Below you will find 8 films that contain magnesium with their band gap and ionisation energy, all of them computed with PBEsol in Quantum ESPRESSO. The relaxation of the structures was done separately, with PBE, before these calculations.

| crystal | crystal structure | film | band gap (eV) | ionisation energy (eV) |
|---|---|---|---|---|
| MgHf2O5(010) | Cmcm | 10.4 Å | 3.513 | 7.12 |
| MgO(0001) | P6_3/mmc | 8.5 Å | 3.272 | 5.61 |
| Mg5Se2S3(11-20) | R3m | 8.2 Å | 2.939 | 6.32 |
| MgSiN2(110) | I-42d | 9.8 Å | 2.572 | 5.36 |
| Mg2PCl(11-20) | P3m1 | 7.9 Å | 1.472 | 5.03 |
| MgSiAs2(010) | Pna2_1 | 12.6 Å | 1.318 | 5.34 |
| MgZnO2(10-10) | R-3m | 5.3 Å | 1.051 | 4.93 |
| Mg2ZnCdO4(110) | P4mm | 11.1 Å | 0.868 | 4.78 |

- The band gap ranges from 0.868 eV for Mg2ZnCdO4(110) to 3.513 eV for MgHf2O5(010).
- There is a general tendency for the band gap and the ionisation energy to rise together, though not in every case.
- Compare MgO(0001) and Mg5Se2S3(11-20): the band gap is larger for MgO(0001) (3.272 eV, against 2.939 eV), but the ionisation energy is lower (5.61 eV, against 6.32 eV).